Computed defect formation energy, density of states near the Fermi level and maximum shift of a host atom for nitrogen interstitials

The table below lists defect formation energy, density of states near the Fermi level and maximum shift of a host atom for 11 nitrogen interstitials, calculated with PBEsol in Quantum ESPRESSO 7.5.

| crystal | crystal structure | defect | defect formation energy (eV) | DOS within 0.4 eV of the Fermi level (states/eV per atom) | max. shift of a host atom (Å) |
|---|---|---|---|---|---|
| Mg | fcc | N interstitial, cell of 28 atoms | -1.323 | 0.46 | 0.071 |
| Ti2N | P4_2/mnm | N interstitial, cell of 25 atoms | 2.714 | 0.46 | 0.075 |
| Zr3N2 | R-3c | N interstitial, cell of 31 atoms | -3.439 | 0.41 | 0.113 |
| Au | fcc | N interstitial, cell of 28 atoms | 4.333 | 0.32 | 0.143 |
| Nb2CS | P6_3/mmc | N interstitial, cell of 33 atoms | 2.261 | 0.45 | 0.144 |
| TaC | I4/mmm | N interstitial, −1.6% biaxial strain in the (001) plane, cell of 33 atoms | 4.439 | 0.28 | 0.237 |
| SrPd2 | cubic Laves | N interstitial, cell of 25 atoms | 1.332 | 0.44 | 0.333 |
| In2PN | P3m1 | N interstitial, cell of 37 atoms | 1.955 | 0.23 | 0.543 |
| ZrC | rock salt | N interstitial, cell of 33 atoms | 2.836 | 0.24 | 0.580 |
| VMoN2 | P-6m2 | N interstitial, cell of 33 atoms | 3.066 | 0.47 | 0.605 |
| IrSi2 | fluorite | N interstitial, cell of 49 atoms | 0.784 | 0.35 | 0.614 |

There is no discernible trend of maximum shift of a host atom with defect formation energy among these entries. The defect formation energy of the N interstitial in TaC is the highest in the set (4.439 eV), and that of the N interstitial in Zr3N2 is the lowest (-3.439 eV). Only neutral defects are considered, and their energies take the pure elements as the source and sink of atoms.